Values of maximum gap near the Fermi level and maximum shift of a host atom in a set of point defects in crystals that contain tellurium

We calculated the maximum gap near the Fermi level and maximum shift of a host atom of 9 point defects in crystals that contain tellurium with r2SCAN+rVV10, using the unnamed code, and list them in the following table.

```
crystal	crystal structure	defect	max. gap near the Fermi level (eV)	max. shift of a host atom (Å)
WMo3Te7Se	P3m1	W-on-Mo antisite (site 3 of 3), cell of 36 atoms	0.48	0.01
Mo2Te3Se	P3m1	Se-on-Te antisite (site 1 of 3), cell of 24 atoms	0.65	0.04
Ga2In2TeSe3	Cm	Se-on-Te antisite, +1% biaxial strain in the (100) plane, cell of 32 atoms	0.55	0.09
Zn3Te2Se	I-4m2	Te-on-Se antisite, cell of 30 atoms	1.71	0.14
W4Te3Se5	Pm	Se vacancy (site 4 of 5), cell of 23 atoms	0.58	0.14
BiSb3Te5Se	R3m	Sb vacancy (site 3 of 3), cell of 29 atoms	0.37	0.17
Ge4Sb2Te7	R-3m	Ge vacancy (site 2 of 2), cell of 51 atoms	0.39	0.36
GeBi2Te4	R-3m	Cu interstitial, cell of 29 atoms	0.54	0.73
MgZn2Te3	Imm2	Te vacancy (next to 2 Mg and 2 Zn), cell of 29 atoms	1.99	0.94
```

- Values of maximum shift of a host atom range from 0.01 Å for the W-on-Mo antisite in WMo3Te7Se to 0.94 Å for the Te vacancy in MgZn2Te3.
- Knowing the maximum shift of a host atom of a crystal here says little about its maximum gap near the Fermi level.
- Averaged over the 6 crystals that contain selenium, the maximum shift of a host atom is 0.10 Å, against 0.68 Å for the rest.